This brief records the formation energy, volume per atom and density calculated for 7 crystals that contain rhodium. All values came from PBE calculations run in VASP 6.6.1.

```
crystal     structure  formation energy (eV/atom)  volume per atom (Å³)  density (g/cm³)
HfRhSi          P-62m                       -1.04                15.824             10.8
Al3Rh2Ru        P-3m1                       -0.99                13.459              8.0
MnRh2O4        spinel                       -0.95                11.641              6.6
Al8NiRhIr2       C222                       -0.60                15.823              6.7
Al7Co4Rh         Pmmm                       -0.35                14.937              4.9
Al8Cu3Rh           C2                       -0.30                15.126              4.7
NiRh7           Im-3m                        0.32                14.123             11.4
```

Across the table, the volume per atom ranged from 11.641 Å³ for MnRh2O4 to 15.824 Å³ for HfRhSi. Across the entries, the volume per atom and the formation energy varied without a clear pattern between them.